**The mean nearest-neighbour distance, elastic constant C44, Debye temperature and Young's modulus of crystals of space group P3m1**

I ran PET-MAD-S 1.6 calculations in UPET 0.3.1 for 19 crystals of space group P3m1, and the table below gives the mean nearest-neighbour distance, elastic constant C44, Debye temperature and Young's modulus that came out of them.

| crystal | mean nearest-neighbour distance (Å) | C44 (GPa) | elastic Debye temperature (K) | Young's modulus (GPa) |
|---|---|---|---|---|
| Si5PbC6 | 1.9070 | 110.1 | 758.01 | 329.3 |
| Ga2InN3 | 1.9702 | 67.4 | 506.56 | 210.7 |
| V2WCN2 | 2.1013 | 219.7 | 766.07 | 557.4 |
| HfTiTaN3 | 2.1769 | 175.6 | 483.58 | 308.5 |
| ZrCdN2 | 2.1853 | 14.0 | 368.49 | 132.1 |
| HfTiCN | 2.1995 | 100.5 | 570.93 | 351.8 |
| Cu6TeSeS4 | 2.2580 | 16.4 | 233.65 | 50.2 |
| HfTiPC | 2.3131 | 85.1 | 451.18 | 220.3 |
| GaAlP2 | 2.3647 | 40.3 | 471.14 | 122.2 |
| Ga8Sb3As2P3 | 2.4510 | 32.1 | 314.36 | 94.6 |
| Si5GeSn2 | 2.4546 | 31.6 | 345.02 | 90.3 |
| MgZnSe2 | 2.4872 | 17.6 | 260.48 | 57.0 |
| Mg4TeS3 | 2.4873 | 17.6 | 302.03 | 49.7 |
| Mg4TeSe2S | 2.5594 | 15.0 | 255.69 | 44.9 |
| Cd2HgTeS2 | 2.5986 | 12.7 | 173.14 | 40.5 |
| Hg4Se3S | 2.6414 | 12.6 | 149.83 | 39.5 |
| AlGa2Sb3 | 2.6613 | 24.0 | 250.77 | 69.3 |
| Cd3HgTe2SeS | 2.6711 | 7.8 | 144.74 | 30.6 |
| InAuPtSn | 2.7454 | 33.5 | 180.90 | 74.1 |

The Debye temperature and the mean nearest-neighbour distance broadly run against each other here, so that a higher Debye temperature usually comes with a smaller mean nearest-neighbour distance. Not every pair fits, though. Si5GeSn2 has a Debye temperature of 345.02 K and Cu6TeSeS4 one of 233.65 K, so Si5GeSn2 is the one with the higher Debye temperature, and still its mean nearest-neighbour distance of 2.4546 Å is larger than the 2.2580 Å of Cu6TeSeS4. HfTiCN is likewise out of line when set next to HfTiTaN3. It has the higher Debye temperature of the two (570.93 K, against 483.58 K for HfTiTaN3), while its mean nearest-neighbour distance of 2.1995 Å is larger than the 2.1769 Å found for HfTiTaN3.